Minimum direct gaps for crystals that contain tellurium

The table lists the minimum direct gaps of 8 crystals that contain tellurium, calculated with r2SCAN in GPAW. The crystal structures were relaxed beforehand with PBE. No calculation is needed for the mean atomic mass, which follows from the formula.

```json
[
  {"crystal": "SnPb2Te4 (Ama2)", "minimum direct gap (eV)": 0.89, "mean atomic mass (u)": 149.1},
  {"crystal": "AlAgTe2 (I-42d)", "minimum direct gap (eV)": 1.54, "mean atomic mass (u)": 97.5},
  {"crystal": "Zn2HgTe2Se (I-4m2)", "minimum direct gap (eV)": 0.57, "mean atomic mass (u)": 110.9},
  {"crystal": "Al2CdTe4 (I-4)", "minimum direct gap (eV)": 2.10, "mean atomic mass (u)": 96.7},
  {"crystal": "TlBiTeSe (C2/m)", "minimum direct gap (eV)": 0.59, "mean atomic mass (u)": 155.0},
  {"crystal": "Si2TeS3 (C2)", "minimum direct gap (eV)": 2.53, "mean atomic mass (u)": 46.7},
  {"crystal": "Ba2HfTe4 (I4/mmm)", "minimum direct gap (eV)": 0.40, "mean atomic mass (u)": 137.7},
  {"crystal": "MgTe (P6_422)", "minimum direct gap (eV)": 2.38, "mean atomic mass (u)": 76.0}
]
```

In most cases, the crystal with the larger minimum direct gap has the lower mean atomic mass. An exception: the minimum direct gap of SnPb2Te4 is larger than that of Zn2HgTe2Se (0.89 eV against 0.57 eV), but its mean atomic mass is higher (149.1 u against 110.9 u). The largest minimum direct gap belongs to Si2TeS3, at 2.53 eV. The smallest belongs to Ba2HfTe4, at 0.40 eV.